The table below lists the density and volume per atom of 12 crystals of space group P-3m1 that contain oxygen, calculated with PET-OMAD-S in UPET. The mean atomic mass follows from the formula alone and is not computed.

```json
[
  {"crystal": "K3NaS2O8", "density (g/cm³)": 2.707, "volume per atom (Å³)": 14.6, "mean atomic mass (u)": 23.7},
  {"crystal": "Zr2NbO6", "density (g/cm³)": 6.481, "volume per atom (Å³)": 10.6, "mean atomic mass (u)": 41.3},
  {"crystal": "MoTe2O9", "density (g/cm³)": 4.746, "volume per atom (Å³)": 14.4, "mean atomic mass (u)": 41.3},
  {"crystal": "Sr2CaO3", "density (g/cm³)": 4.647, "volume per atom (Å³)": 15.7, "mean atomic mass (u)": 43.9},
  {"crystal": "Ba3MgNb2O9", "density (g/cm³)": 6.266, "volume per atom (Å³)": 13.5, "mean atomic mass (u)": 51.1},
  {"crystal": "Ba3CaRu2O9", "density (g/cm³)": 6.520, "volume per atom (Å³)": 13.6, "mean atomic mass (u)": 53.2},
  {"crystal": "LaYO3", "density (g/cm³)": 6.219, "volume per atom (Å³)": 14.7, "mean atomic mass (u)": 55.2},
  {"crystal": "Y2SeO2", "density (g/cm³)": 5.694, "volume per atom (Å³)": 16.8, "mean atomic mass (u)": 57.8},
  {"crystal": "ZrHf2O6", "density (g/cm³)": 9.424, "volume per atom (Å³)": 10.7, "mean atomic mass (u)": 60.5},
  {"crystal": "LuYO3", "density (g/cm³)": 8.073, "volume per atom (Å³)": 12.8, "mean atomic mass (u)": 62.4},
  {"crystal": "Zr4In2BO", "density (g/cm³)": 7.152, "volume per atom (Å³)": 18.0, "mean atomic mass (u)": 77.7},
  {"crystal": "Lu2O3", "density (g/cm³)": 10.732, "volume per atom (Å³)": 12.3, "mean atomic mass (u)": 79.6}
]
```

The highest density in the table belongs to Lu2O3, with 10.732 g/cm³. The lowest belongs to K3NaS2O8, with 2.707 g/cm³. Crystals with a higher mean atomic mass tend to have a higher density as well.

Compare Y2SeO2 and Zr2NbO6: the mean atomic mass is 57.8 u for Y2SeO2 and 41.3 u for Zr2NbO6, so Y2SeO2 has the higher mean atomic mass. Its density, however, is lower: 5.694 g/cm³ against 6.481 g/cm³. Why is Y2SeO2 less dense than Zr2NbO6 despite its heavier atoms? Its atoms take up more room (16.8 Å³ against 10.6 Å³), and density is mean atomic mass over volume per atom. The calculations leave open whether each of these crystals can be made. Some exist only on paper.